### Computed defect formation energy and maximum shift of a host atom for a set of oxygen interstitials

The table lists the defect formation energy and maximum shift of a host atom of 14 oxygen interstitials, calculated with MACE-MPA-0 in MACE 0.3.16.

| crystal | crystal structure | defect | defect formation energy (eV) | max. shift of a host atom (Å) |
|---|---|---|---|---|
| SiO2 | P6_322 | O interstitial, cell of 37 atoms | 2.51 | 0.28 |
| ZrHf3O8 | I-42m | O interstitial, cell of 25 atoms | 2.18 | 0.55 |
| Si5GeN8 | I-4 | O interstitial, cell of 29 atoms | 2.05 | 0.56 |
| Rh | fcc | O interstitial, cell of 28 atoms | 1.86 | 0.23 |
| ZnO | rock salt | O interstitial, cell of 33 atoms | 1.66 | 0.70 |
| NaInO2 | R-3m | O interstitial, +2.4% biaxial strain in the (0001) plane, cell of 29 atoms | 0.97 | 0.59 |
| ScZnInO4 | R3m | O interstitial, cell of 29 atoms | 0.81 | 0.81 |
| YSc2AlN4 | R3m | O interstitial, cell of 33 atoms | 0.74 | 0.38 |
| InN | rock salt | O interstitial, cell of 33 atoms | 0.40 | 0.72 |
| Al2GaInN4 | Pm | O interstitial, cell of 33 atoms | 0.17 | 0.58 |
| ScAlCu2O4 | P2/m | O interstitial, cell of 33 atoms | −0.16 | 0.35 |
| Ti4Si7Ge | C2 | O interstitial, cell of 25 atoms | −1.29 | 0.26 |
| Si | I4_1/amd | O interstitial, cell of 33 atoms | −1.64 | 0.45 |
| Nb15In | Pm-3m | O interstitial, cell of 33 atoms | −2.73 | 0.38 |

- Maximum shift of a host atom ranges from 0.23 Å for the O interstitial in Rh to 0.81 Å for the O interstitial in ScZnInO4.
- Maximum shift of a host atom does not follow defect formation energy in any clear way across these crystals.
- For the 5 crystals that contain indium, the mean maximum shift of a host atom is 0.62 Å, against 0.42 Å for the others.

Defect energies: neutral defects, with atoms exchanged with the pure elements.